Computed gap between filled and empty levels, change in volume per atom, maximum atomic spin moment and distance to the site's neighbours of selected fluorine-doped crystals

The table below lists the gap between filled and empty levels, change in volume per atom, maximum atomic spin moment and distance to the site's neighbours of 9 fluorine-doped crystals, calculated with r2SCAN in VASP.

```
crystal    crystal structure                     defect  gap between filled and empty levels (eV)  change in volume (%)  max. spin moment of an atom (μB)  mean distance to neighbours (Å)
NaIO4                 I4_1/a  F-doped, cell of 24 atoms                                       0.8                 1.138                             0.216                             2.20
Si                   diamond  F-doped, cell of 32 atoms                                       0.3                -1.004                             0.239                             2.53
Li3PO4                Pmn2_1  F-doped, cell of 32 atoms                                       2.2                 2.691                             0.292                             1.78
Rb3NbO8                I-42m  F-doped, cell of 24 atoms                                       0.9                 4.930                             0.308                             2.08
TiSi2GeO8               Immm  F-doped, cell of 36 atoms                                       0.0                 0.775                             0.316                             2.03
MgSiO3                   R3c  F-doped, cell of 40 atoms                                       1.4                 3.851                             0.348                             2.05
Zr3TiO8                I-42m  F-doped, cell of 24 atoms                                       0.0                 1.418                             0.453                             2.27
LiO                 P6_3/mmc  F-doped, cell of 32 atoms                                       0.7                 1.083                             0.662                             2.01
LiCrO2                  R-3m  F-doped, cell of 28 atoms                                       0.4                 1.746                             3.149                             2.15
```

Crystals with a larger change in volume per atom mostly also have a larger gap between filled and empty levels. F-doped Rb3NbO8 goes against this trend. Its change in volume per atom is larger than that of F-doped Li3PO4, 4.930 % against 2.691 %. Yet its gap between filled and empty levels is smaller, 0.9 eV against 2.2 eV.